Computed values for crystals of space group Ibam: minimum direct gap, volume per atom, lattice parameter c and lattice parameter b

The table lists the minimum direct gap, volume per atom, lattice parameter c and lattice parameter b of 9 crystals of space group Ibam. All values were calculated with PBE+D3(BJ) in VASP.

| crystal | minimum direct gap (eV) | volume per atom (Å³) | c (Å) | b (Å) |
|---|---|---|---|---|
| CdCl2 | 3.075 | 27.69 | 6.810 | 11.9800 |
| BeI2 | 3.991 | 33.19 | 5.960 | 11.2646 |
| MgSiO3 | 4.817 | 14.11 | 5.509 | 10.7638 |
| BeBr2 | 5.499 | 26.29 | 5.499 | 10.4229 |
| BeCl2 | 6.810 | 22.10 | 5.188 | 9.8258 |
| SiS2 | 3.003 | 23.71 | 5.520 | 9.5557 |
| SiSe2 | 1.763 | 27.05 | 5.839 | 9.4896 |
| SnSe2 | 1.383 | 31.48 | 6.648 | 9.2574 |
| GeSe2 | 0.854 | 28.10 | 6.137 | 9.0698 |

At the top of the range in lattice parameter b stands CdCl2, with 11.9800 Å. At the bottom stands GeSe2, with 9.0698 Å. In most cases, a larger lattice parameter b goes with a larger minimum direct gap. Exceptions may occur. Against this tendency, the minimum direct gap of CdCl2 (3.075 eV) is smaller than that of BeCl2 (6.810 eV), although CdCl2 has a larger lattice parameter b (11.9800 Å against 9.8258 Å). The tendency is likewise broken by BeI2 and BeBr2. For BeI2, a lattice parameter b of 11.2646 Å is obtained. For BeBr2, 10.4229 Å is obtained. So BeI2 has the larger lattice parameter b. Its minimum direct gap of 3.991 eV is still smaller than that of BeBr2 (5.499 eV).